Crystals of space group R3m compared by longitudinal speed of sound and elastic constant C11

For 13 crystals of space group R3m, the longitudinal speed of sound and elastic constant C11 were calculated with PET-MAD-S 1.6 using UPET 0.3.1, and the results are collected below. Unlike the other columns, the mean atomic mass is not computed but simply read off from the formula.

```json
[
  {"crystal": "GeSn2Pb", "mean atomic mass (u)": 129, "longitudinal speed of sound (km/s)": 3.2, "C11 (GPa)": 70.55},
  {"crystal": "Hg5Te3Se2", "mean atomic mass (u)": 154, "longitudinal speed of sound (km/s)": 2.7, "C11 (GPa)": 60.18},
  {"crystal": "Al4As3P", "mean atomic mass (u)": 45, "longitudinal speed of sound (km/s)": 6.1, "C11 (GPa)": 133.83},
  {"crystal": "Si6SnPb", "mean atomic mass (u)": 62, "longitudinal speed of sound (km/s)": 5.3, "C11 (GPa)": 125.88},
  {"crystal": "InCuSeS", "mean atomic mass (u)": 72, "longitudinal speed of sound (km/s)": 3.9, "C11 (GPa)": 103.68},
  {"crystal": "Si3Ge4Sn2C", "mean atomic mass (u)": 62, "longitudinal speed of sound (km/s)": 4.9, "C11 (GPa)": 102.52},
  {"crystal": "InBBiAs", "mean atomic mass (u)": 102, "longitudinal speed of sound (km/s)": 3.9, "C11 (GPa)": 104.18},
  {"crystal": "Si4GeC5", "mean atomic mass (u)": 25, "longitudinal speed of sound (km/s)": 10.6, "C11 (GPa)": 464.13},
  {"crystal": "Ti4MoC2N3", "mean atomic mass (u)": 35, "longitudinal speed of sound (km/s)": 8.7, "C11 (GPa)": 443.31},
  {"crystal": "ZrHf2PC", "mean atomic mass (u)": 98, "longitudinal speed of sound (km/s)": 5.1, "C11 (GPa)": 247.34},
  {"crystal": "BaHfNCl", "mean atomic mass (u)": 91, "longitudinal speed of sound (km/s)": 4.0, "C11 (GPa)": 150.52},
  {"crystal": "TiWSiC", "mean atomic mass (u)": 68, "longitudinal speed of sound (km/s)": 6.1, "C11 (GPa)": 297.21},
  {"crystal": "TiTa2NbC4", "mean atomic mass (u)": 69, "longitudinal speed of sound (km/s)": 6.6, "C11 (GPa)": 439.82}
]
```

The longitudinal speed of sound ranges from 2.7 km/s for Hg5Te3Se2 up to 10.6 km/s for Si4GeC5. A higher longitudinal speed of sound tends to come with a higher elastic constant C11 in this table.

It does not hold for Al4As3P and ZrHf2PC. Here the crystal with the higher longitudinal speed of sound, Al4As3P (6.1 km/s against 5.1 km/s), is also the one whose elastic constant C11 is lower (133.83 GPa against 247.34 GPa). Splitting the table helps here: 6 crystals contain carbon, with a mean longitudinal speed of sound of 7.0 km/s, against 4.2 km/s for the others.